The table below lists the Young's modulus and volume per atom of 10 crystals that contain indium, all calculated with PBE+D3(BJ) in GPAW.

```
crystal            Young's modulus (GPa)  volume per atom (Å³)
ScInO3 (P3m1)                         82                 12.95
In2S3 (R-3m)                          59                 21.95
InS (C2/m)                            52                 22.87
Ga3InSe3S (P3m1)                      47                 24.86
InS (P6_3/mmc)                        43                 26.13
GaInSe2 (P-3m1)                       42                 26.84
GaIn5Se5S (P3m1)                      41                 27.73
GaIn3Se4 (Cm)                         41                 27.90
GaIn3TeSe3 (P3m1)                     38                 29.39
InTe (P6_3/mmc)                       34                 35.00
```

Broadly speaking, where the volume per atom is larger, the Young's modulus is lower. The largest volume per atom in this table is that of InTe, 35.00 Å³, while the smallest is that of ScInO3, 12.95 Å³.